Worked example: Fermi velocity, density of states near the Fermi level and volume per atom of crystals that contain aluminium

Here we look at 13 crystals that contain aluminium. Their Fermi velocity, density of states near the Fermi level and volume per atom were calculated with LDA, using VASP 6.6.1, and are collected in the table.

| crystal | structure | mean Fermi velocity (×10⁵ m/s) | DOS within 0.2 eV of the Fermi level (states/eV per atom) | volume per atom (Å³) |
|---|---|---|---|---|
| TiAl2Rh | P3m1 | 2.13 | 0.94 | 14.843 |
| TaMnAlNi | F-43m | 2.99 | 0.75 | 12.660 |
| TiAl | R-3m | 3.00 | 1.05 | 15.860 |
| TaAlNiAg | F-43m | 4.49 | 0.52 | 14.467 |
| Al2RhIr | Heusler | 4.52 | 0.32 | 13.054 |
| TaAl2W | P4/mmm | 4.78 | 0.60 | 15.441 |
| AlW3 | Fm-3m | 4.94 | 0.81 | 15.136 |
| AlI | NiAs type | 5.99 | 0.18 | 30.785 |
| AlCuPt2 | P4/mmm | 6.09 | 0.18 | 13.379 |
| HfZn2Al | P4/mmm | 6.81 | 0.30 | 15.404 |
| AlCuPt | P3m1 | 7.09 | 0.44 | 13.555 |
| MgAl2 | P-3m1 | 11.68 | 0.36 | 17.703 |
| AlAg3 | Fm-3m | 13.72 | 0.25 | 15.767 |

Here the Fermi velocity and the density of states near the Fermi level tend to move in opposite directions. Check MgAl2 and AlI for yourself. MgAl2 has the higher Fermi velocity (11.68 ×10⁵ m/s, against 5.99 ×10⁵ m/s for AlI), yet its density of states near the Fermi level (0.36 states/eV per atom) is higher than that of AlI (0.18 states/eV per atom).